### Calculated elastic constant C13, elastic constant C11 and Young's modulus of crystals of space group I4/mmm that contain tin

For 12 crystals of space group I4/mmm that contain tin, the table reports the elastic constant C13, elastic constant C11 and Young's modulus as calculated with PBEsol in the unnamed plane-wave code. The formula gives the mean atomic mass directly. It is not an outcome of the calculations.

| crystal | C13 (GPa) | mean atomic mass (u) | C11 (GPa) | Young's modulus (GPa) |
|---|---|---|---|---|
| SnPb4Se5 | 11 | 134 | 92.24 | 76.3 |
| CoAuSn | 101 | 125 | 196.15 | 86.7 |
| NiAuSn | 110 | 125 | 166.24 | 80.7 |
| Sn5Te4Se | 5 | 118 | 84.87 | 71.7 |
| MoSn2 | 86 | 111 | 233.64 | 235.6 |
| AgPdSn | 99 | 111 | 148.32 | 91.4 |
| Nb4Sn3 | 106 | 104 | 225.53 | 194.0 |
| LaScSn | 37 | 101 | 86.02 | 57.3 |
| CuPdSn | 111 | 96 | 162.75 | 104.2 |
| NiAgSn | 96 | 95 | 152.44 | 107.2 |
| Sc2FeGe2Sn4 | 57 | 85 | 113.34 | 82.3 |
| Cu2Sn | 99 | 82 | 114.43 | 70.3 |

The elastic constant C13 ranges from 5 GPa for Sn5Te4Se to 111 GPa for CuPdSn. As a rule, the elastic constant C13 is higher where the elastic constant C11 is higher, with some exceptions. MoSn2 runs against this trend. Its elastic constant C11 is higher than that of CuPdSn (233.64 GPa against 162.75 GPa), yet its elastic constant C13 is lower (86 GPa against 111 GPa).